Below are the density of states near the Fermi level and mean nearest-neighbour distance of 16 crystals of space group P4mm, all computed with PBEsol using the unnamed code. Whether every one of these crystals can actually be made is not settled by such calculations. Some exist only on paper.

```
crystal        DOS within 0.2 eV of the Fermi level (states/eV per atom)  mean nearest-neighbour distance (Å)
CuRhMo2                                                            1.204                                 2.61
YFeBC                                                              0.673                                 1.90
Cd2Co3Ni3N2                                                        0.653                                 2.05
MnFeNiPt                                                           0.756                                 2.53
TiCoIr2                                                            1.070                                 2.50
AlGaCo2Cu2Ru2                                                      1.133                                 2.48
Nb2CrWN2                                                           0.316                                 2.10
Fe2Co3Au3                                                          0.768                                 2.51
KLaTaFeO6                                                          0.337                                 2.09
CoCu2Mo                                                            0.737                                 2.49
WMoSi3Ge                                                           0.102                                 2.60
MnFe2Co                                                            0.760                                 2.41
Ti2CuAg                                                            0.579                                 2.66
FeCo3Ni3Ge                                                         0.930                                 2.45
Nb2V2SiGe                                                          0.517                                 2.55
Co3Cu3Sb2                                                          0.866                                 2.60
```

The highest density of states near the Fermi level belongs to CuRhMo2 at 1.204 states/eV per atom, the lowest density of states near the Fermi level to WMoSi3Ge at 0.102 states/eV per atom. There is no clear link between mean nearest-neighbour distance and density of states near the Fermi level here. Crystals that contain cobalt (8 in the table) average 0.865 states/eV per atom in density of states near the Fermi level, the rest 0.560 states/eV per atom.